## Calculated density, maximum zone-centre phonon frequency without LO shift and mean nearest-neighbour distance for crystals that contain antimony

For 12 crystals that contain antimony, I give the density, maximum zone-centre phonon frequency without LO shift and mean nearest-neighbour distance below. These are calculated values, obtained with PET-MAD-S 1.6 as implemented in UPET.

```json
[
  {"crystal": "AuSb2 (Pa-3)", "density (g/cm³)": 9.5, "max. phonon at Γ, no LO shift (cm⁻¹)": 152, "mean nearest-neighbour distance (Å)": 2.8050},
  {"crystal": "CuPd2Sb (P-6m2)", "density (g/cm³)": 9.2, "max. phonon at Γ, no LO shift (cm⁻¹)": 214, "mean nearest-neighbour distance (Å)": 2.6238},
  {"crystal": "InSb (P4/mmm)", "density (g/cm³)": 6.9, "max. phonon at Γ, no LO shift (cm⁻¹)": 123, "mean nearest-neighbour distance (Å)": 3.0480},
  {"crystal": "BaHfSb2S2 (P4mm)", "density (g/cm³)": 6.7, "max. phonon at Γ, no LO shift (cm⁻¹)": 291, "mean nearest-neighbour distance (Å)": 2.8107},
  {"crystal": "Sn2Sb2Te5 (Cm)", "density (g/cm³)": 6.1, "max. phonon at Γ, no LO shift (cm⁻¹)": 133, "mean nearest-neighbour distance (Å)": 2.9653},
  {"crystal": "Ga4B2Sb3N3 (Cm)", "density (g/cm³)": 5.8, "max. phonon at Γ, no LO shift (cm⁻¹)": 1622, "mean nearest-neighbour distance (Å)": 2.0038},
  {"crystal": "AlIn4SbAs5P (Cm)", "density (g/cm³)": 5.0, "max. phonon at Γ, no LO shift (cm⁻¹)": 433, "mean nearest-neighbour distance (Å)": 2.5504},
  {"crystal": "AlB6Sb3N4 (Cm)", "density (g/cm³)": 5.0, "max. phonon at Γ, no LO shift (cm⁻¹)": 1217, "mean nearest-neighbour distance (Å)": 1.8246},
  {"crystal": "KCdSb (P4/nmm)", "density (g/cm³)": 4.7, "max. phonon at Γ, no LO shift (cm⁻¹)": 143, "mean nearest-neighbour distance (Å)": 3.1753},
  {"crystal": "NaSb (P4/mmm)", "density (g/cm³)": 4.7, "max. phonon at Γ, no LO shift (cm⁻¹)": 184, "mean nearest-neighbour distance (Å)": 3.2834},
  {"crystal": "AlSb (zinc blende)", "density (g/cm³)": 4.2, "max. phonon at Γ, no LO shift (cm⁻¹)": 305, "mean nearest-neighbour distance (Å)": 2.6776},
  {"crystal": "Li3Sb (P6_3/mmc)", "density (g/cm³)": 3.0, "max. phonon at Γ, no LO shift (cm⁻¹)": 425, "mean nearest-neighbour distance (Å)": 2.6965}
]
```

For maximum zone-centre phonon frequency without LO shift, the range runs from 123 cm⁻¹ for InSb up to 1622 cm⁻¹ for Ga4B2Sb3N3. Crystals with a larger mean nearest-neighbour distance mostly have a lower maximum zone-centre phonon frequency without LO shift, though not in every case. NaSb and Sn2Sb2Te5 do not fit the tendency. With 3.2834 Å against 2.9653 Å, NaSb has the larger mean nearest-neighbour distance, while its maximum zone-centre phonon frequency without LO shift of 184 cm⁻¹ is higher than the 133 cm⁻¹ of Sn2Sb2Te5.

Caveat: calculations of this kind say nothing about whether all of these crystals can be made, and some have only been described on paper.